**Volume per atom, bulk modulus and density of crystals that contain platinum**

This table gives volume per atom, bulk modulus and density for 9 crystals that contain platinum. The values are not measured. They were calculated with PBE+D3(BJ), using VASP.

| crystal | volume per atom (Å³) | bulk modulus (GPa) | density (g/cm³) |
|---|---|---|---|
| PtSnTe4 (P-3m1) | 27.1 | 60 | 8.4 |
| ZrPtSe4 (P2/m) | 22.2 | 41 | 7.5 |
| PtSnS4 (C2/m) | 20.8 | 42 | 5.9 |
| Pt3Te2 (I4/mmm) | 20.6 | 72 | 13.6 |
| TiPtSe3S (P3m1) | 20.2 | 50 | 7.0 |
| PtSnS4 (P-3m1) | 20.1 | 46 | 6.1 |
| PtSeS (P-3m1) | 18.4 | 66 | 9.2 |
| PtAs2 (CdI2 type) | 18.0 | 106 | 10.6 |
| PtS2 (Pa-3) | 16.5 | 148 | 8.7 |

The volume per atom is largest for PtSnTe4, at 27.1 Å³, and smallest for PtS2, at 16.5 Å³. In general, the bulk modulus is lower where the volume per atom is larger, although there are exceptions. The tendency does not hold for PtSnTe4 and PtSnS4 (C2/m). For PtSnTe4, the volume per atom is 27.1 Å³ and the bulk modulus is 60 GPa. For PtSnS4 (C2/m), they are 20.8 Å³ and 42 GPa. So PtSnTe4 has the larger volume per atom but the higher bulk modulus. For the 3 crystals that contain tin, the mean volume per atom is 22.7 Å³, compared with 19.3 Å³ for the others.